### Crystals that contain germanium: maximum atomic spin moments

For 8 crystals that contain germanium, the maximum atomic spin moments given here were calculated with WC, using FLEUR. Before these calculations, the structures were relaxed with PBEsol. The mean atomic mass follows from the formula, so it is not a calculated result.

```
crystal   structure  max. spin moment of an atom (μB)  mean atomic mass (u)
MnPd2Ge     Heusler                             3.785                  85.1
SmCrGe3    P6_3/mmc                             5.502                  84.0
MnPdGe        P-62m                             3.422                  78.0
YCrGe3     P6_3/mmc                             1.391                  71.8
Mn3MoGe4         R3                             2.014                  68.9
MnCoGe2      P6/mmm                             1.699                  64.8
Mn3ZnGe2     P6/mmm                             1.542                  62.6
GeNi2O4      spinel                             1.568                  36.3
```

In general, the mean atomic mass tends to be higher where the maximum atomic spin moment is larger, though not in every case. MnCoGe2 goes against this trend. Its maximum atomic spin moment is larger than that of YCrGe3, 1.699 μB against 1.391 μB. Yet its mean atomic mass is lower, 64.8 u against 71.8 u. At 5.502 μB, the maximum atomic spin moment of SmCrGe3 is the largest listed here. The smallest value, 1.391 μB, is that of YCrGe3.